**Crystals that contain sulfur: elastic constant C13, formation energy and transverse speed of sound**

The table below lists the elastic constant C13, formation energy and transverse speed of sound of 9 crystals that contain sulfur, all calculated with PBEsol in VASP 6.6.1.

| crystal | structure | C13 (GPa) | formation energy (eV/atom) | transverse speed of sound (km/s) |
|---|---|---|---|---|
| Cu2ZnSnS4 | I-42m | 66.66 | -0.49 | 2.55 |
| MgZn2S3 | P-3m1 | 54.10 | -0.85 | 3.48 |
| Zn2Cd3TeS4 | I-4m2 | 53.87 | -0.60 | 1.94 |
| MgSnPbS3 | P3m1 | 50.49 | -0.78 | 2.43 |
| SnPb4Se3S2 | R-3m | 43.76 | -0.52 | 2.03 |
| SrMgS2 | R-3m | 40.88 | -1.77 | 3.28 |
| MgHg3Se2S2 | R3m | 38.57 | -0.46 | 1.50 |
| Hg4Se3S | P3m1 | 37.90 | -0.18 | 1.34 |
| Hg3TeS2 | P3m1 | 36.93 | -0.13 | 1.33 |

As a rough rule in this table, the transverse speed of sound is lower for crystals whose formation energy is higher, although not every pair follows it. This does not hold for Cu2ZnSnS4 and Zn2Cd3TeS4: the formation energy of Cu2ZnSnS4 is higher (-0.49 eV/atom compared with -0.60 eV/atom), but its transverse speed of sound is higher, 2.55 km/s against 1.94 km/s.

Averaged over the 4 entries that contain magnesium, the formation energy is -0.96 eV/atom, while the remaining crystals average -0.38 eV/atom. Hg3TeS2 has the highest formation energy in the table at -0.13 eV/atom, while SrMgS2 has the lowest at -1.77 eV/atom.